### The change in volume per atom and maximum gap near the Fermi level of point defects in crystals that contain gallium

The table below lists the change in volume per atom and maximum gap near the Fermi level of 9 point defects in crystals that contain gallium, all calculated with PBEsol in the unnamed plane-wave code.

```
crystal     crystal structure                                                             defect  change in volume (%)  max. gap near the Fermi level (eV)
AlGaIn2P4                  Cm  Ge-doped, −2% biaxial strain in the (001) plane, cell of 32 atoms                   0.6                                 0.8
Sc3Ga2InN6               P3m1                                          S-doped, cell of 48 atoms                   2.4                                 1.0
Ga2CdS4                   I-4                                          P-doped, cell of 35 atoms                   0.5                                 1.2
NbGaO4                   C2/m                                                             25% Zn                   0.9                                 3.2
GaAlN2                  P-4m2                                         Si-doped, cell of 32 atoms                  -0.3                                 2.8
AlGaO3                     Cm                                         Cd-doped, cell of 30 atoms                   3.2                                 2.8
GaN                  wurtzite                                                           6.25% Re                   1.2                                 2.0
GaCuTe2                 I-42d                                         Ag-doped, cell of 40 atoms                   1.1                                 0.3
AlGa2InO6                  Cm                                         Si-doped, cell of 30 atoms                   0.3                                 2.2
```

In this table there is no clear relation between the change in volume per atom and the maximum gap near the Fermi level. If we separate out the 3 crystals that contain oxygen, their mean maximum gap near the Fermi level comes to 2.7 eV, compared with 1.3 eV for the rest.